This file covers 9 crystals that contain aluminium. Their transverse speed of sound, net spin moment per atom, longitudinal speed of sound and elastic constant C44 are results of calculations with PBEsol in the unnamed plane-wave code, not measured values.

| crystal | transverse speed of sound (km/s) | net moment per atom (μB) | longitudinal speed of sound (km/s) | C44 (GPa) |
|---|---|---|---|---|
| MnAlFeAu (F-43m) | 2.359 | 1.2 | 4.94 | 100.0 |
| YMnAl (P4/nmm) | 2.596 | 0.8 | 5.05 | 18.1 |
| AlCo2Ag (P4/mmm) | 2.853 | 0.5 | 5.62 | 121.2 |
| TiAl2Pt (Heusler) | 2.653 | 0.5 | 5.26 | 84.7 |
| VAlO3 (cubic perovskite) | 4.990 | 0.4 | 8.90 | 93.3 |
| Ba2AlRuO6 (Fm-3m) | 3.822 | 0.3 | 6.67 | 124.1 |
| TiAlCo2 (P4/mmm) | 3.771 | 0.2 | 6.90 | 113.8 |
| Al2CuO4 (spinel) | 3.318 | 0.1 | 7.63 | 80.2 |
| Al3CoNiRh (P4mm) | 3.714 | 0.1 | 6.77 | 131.1 |

In general, a higher longitudinal speed of sound is accompanied by a smaller net spin moment per atom, with some exceptions. The tendency does not hold for VAlO3 and Al3CoNiRh. Although the longitudinal speed of sound of VAlO3 is higher (8.90 km/s compared with 6.77 km/s), its net spin moment per atom, 0.4 μB, is larger than that of Al3CoNiRh, 0.1 μB.